For 17 films with (001) faces, we calculated the surface energy, work function and mean nearest-neighbour distance with r2SCAN, using the unnamed plane-wave code. The results are collected in the table that follows.

```json
[
  {"crystal": "ZrTi4N5(001)", "crystal structure": "I4/m", "film": "6.4 Å", "surface energy (J/m²)": 1.425, "work function (eV)": 2.61, "mean nearest-neighbour distance (Å)": 2.06},
  {"crystal": "ThPd(001)", "crystal structure": "Pnma", "film": "8.7 Å", "surface energy (J/m²)": 1.447, "work function (eV)": 3.03, "mean nearest-neighbour distance (Å)": 2.89},
  {"crystal": "NbC(001)", "crystal structure": "rock salt", "film": "13.4 Å", "surface energy (J/m²)": 1.471, "work function (eV)": 3.66, "mean nearest-neighbour distance (Å)": 2.18},
  {"crystal": "HfVN2(001)", "crystal structure": "Pmmn", "film": "10.2 Å", "surface energy (J/m²)": 2.557, "work function (eV)": 3.76, "mean nearest-neighbour distance (Å)": 2.12},
  {"crystal": "Si2C(001)", "crystal structure": "Fd-3m", "film": "8.1 Å", "surface energy (J/m²)": 0.660, "work function (eV)": 3.98, "mean nearest-neighbour distance (Å)": 1.99},
  {"crystal": "YGe3(001)", "crystal structure": "Cmcm", "film": "9.7 Å", "surface energy (J/m²)": 1.034, "work function (eV)": 4.09, "mean nearest-neighbour distance (Å)": 2.60},
  {"crystal": "Ag(001)", "crystal structure": "fcc", "film": "8.1 Å", "surface energy (J/m²)": 0.997, "work function (eV)": 4.11, "mean nearest-neighbour distance (Å)": 2.87},
  {"crystal": "Cu4Pt(001)", "crystal structure": "Immm", "film": "13.0 Å", "surface energy (J/m²)": 1.954, "work function (eV)": 4.31, "mean nearest-neighbour distance (Å)": 2.50},
  {"crystal": "WMoC(001)", "crystal structure": "P2_12_12", "film": "6.0 Å", "surface energy (J/m²)": 3.368, "work function (eV)": 4.35, "mean nearest-neighbour distance (Å)": 2.08},
  {"crystal": "WMo(001)", "crystal structure": "Imma", "film": "4.5 Å", "surface energy (J/m²)": 3.107, "work function (eV)": 4.52, "mean nearest-neighbour distance (Å)": 2.57},
  {"crystal": "FeNi(001)", "crystal structure": "Pmma", "film": "12.9 Å", "surface energy (J/m²)": 2.107, "work function (eV)": 4.60, "mean nearest-neighbour distance (Å)": 2.45},
  {"crystal": "RuSi(001)", "crystal structure": "P2_13", "film": "7.1 Å", "surface energy (J/m²)": 2.323, "work function (eV)": 4.65, "mean nearest-neighbour distance (Å)": 2.41},
  {"crystal": "NbNi4P2(001)", "crystal structure": "P4_2/mnm", "film": "3.5 Å", "surface energy (J/m²)": 2.112, "work function (eV)": 4.73, "mean nearest-neighbour distance (Å)": 2.28},
  {"crystal": "Ni(001)", "crystal structure": "fcc", "film": "15.8 Å", "surface energy (J/m²)": 2.552, "work function (eV)": 4.95, "mean nearest-neighbour distance (Å)": 2.44},
  {"crystal": "NbPSe(001)", "crystal structure": "Immm", "film": "18.6 Å", "surface energy (J/m²)": 1.082, "work function (eV)": 5.17, "mean nearest-neighbour distance (Å)": 2.53},
  {"crystal": "Ni3Se4(001)", "crystal structure": "C2/m", "film": "10.5 Å", "surface energy (J/m²)": 0.924, "work function (eV)": 5.40, "mean nearest-neighbour distance (Å)": 2.31},
  {"crystal": "Ir(001)", "crystal structure": "fcc", "film": "7.7 Å", "surface energy (J/m²)": 3.180, "work function (eV)": 5.68, "mean nearest-neighbour distance (Å)": 2.64}
]
```

Knowing the mean nearest-neighbour distance of a crystal here tells us little about its work function. Of all the crystals in the table, ThPd(001) has the largest mean nearest-neighbour distance, at 2.89 Å, and Si2C(001) has the smallest, at 1.99 Å.